## Crystals of space group Immm that contain nitrogen: lattice parameter b, formation energy and mean nearest-neighbour distance

Values of lattice parameter b, formation energy and mean nearest-neighbour distance were computed with PBE in Quantum ESPRESSO 7.5 for 10 crystals of space group Immm that contain nitrogen. They are listed below.

| crystal | b (Å) | formation energy (eV/atom) | mean nearest-neighbour distance (Å) |
|---|---|---|---|
| Hf3Ru2N5 | 4.430 | -0.897 | 2.18 |
| TaNb2CN2 | 4.438 | -0.874 | 2.19 |
| Sc2AlN3 | 4.459 | -1.583 | 2.14 |
| Zr2Nb3CN4 | 4.480 | -1.173 | 2.23 |
| Sc3Ga2N5 | 4.491 | -1.125 | 2.17 |
| Sc2GaN3 | 4.508 | -1.229 | 2.19 |
| ZrNb2CN2 | 4.522 | -1.101 | 2.22 |
| Sc2InN3 | 4.580 | -1.139 | 2.24 |
| YSc2In2N5 | 4.708 | -0.946 | 2.29 |
| Sc3SN2 | 4.870 | -1.808 | 2.25 |

With 4.870 Å, Sc3SN2 has the largest lattice parameter b in the table, while Hf3Ru2N5 has the smallest, 4.430 Å. There is a tendency for the lattice parameter b to be larger in crystals whose mean nearest-neighbour distance is larger. The trend is broken by TaNb2CN2 and Sc3Ga2N5. With 2.19 Å, TaNb2CN2 has a larger mean nearest-neighbour distance than Sc3Ga2N5 with 2.17 Å, but the lattice parameter b of TaNb2CN2 (4.438 Å) is smaller than that of Sc3Ga2N5 (4.491 Å). Averaged over the 6 crystals that contain scandium, the lattice parameter b is 4.603 Å, compared with 4.468 Å for the remaining crystals. These results do not indicate whether every listed crystal can be made. Some of the crystals exist only on paper.